This table holds 8 crystals that contain thallium. Its columns give the minimum direct gap, elastic constant C44 and Young's modulus. All values came from r2SCAN calculations in GPAW.

| crystal | minimum direct gap (eV) | C44 (GPa) | Young's modulus (GPa) |
|---|---|---|---|
| ScTlSe2 (R-3m) | 1.39 | 29.17 | 71 |
| LaTlSe2 (R-3m) | 2.57 | 23.01 | 52 |
| LaTlS2 (R-3m) | 2.87 | 22.99 | 58 |
| GaTlTe2 (I4/mcm) | 0.82 | 15.17 | 37 |
| InTlSe2 (I4/mcm) | 0.97 | 12.08 | 37 |
| TlSe (I4/mcm) | 0.93 | 10.85 | 34 |
| RbTlH2 (P4/mmm) | 1.55 | 3.61 | 26 |
| TlPbI3 (cubic perovskite) | 1.58 | 2.46 | 17 |

A higher Young's modulus generally went with a higher elastic constant C44. This was a tendency, not a strict rule. The tendency failed for LaTlS2 and LaTlSe2. LaTlS2 had a higher Young's modulus (58 GPa against 52 GPa). But its elastic constant C44 of 22.99 GPa was lower than the 23.01 GPa of LaTlSe2. The highest elastic constant C44 belonged to ScTlSe2. It came to 29.17 GPa. The lowest belonged to TlPbI3, at 2.46 GPa.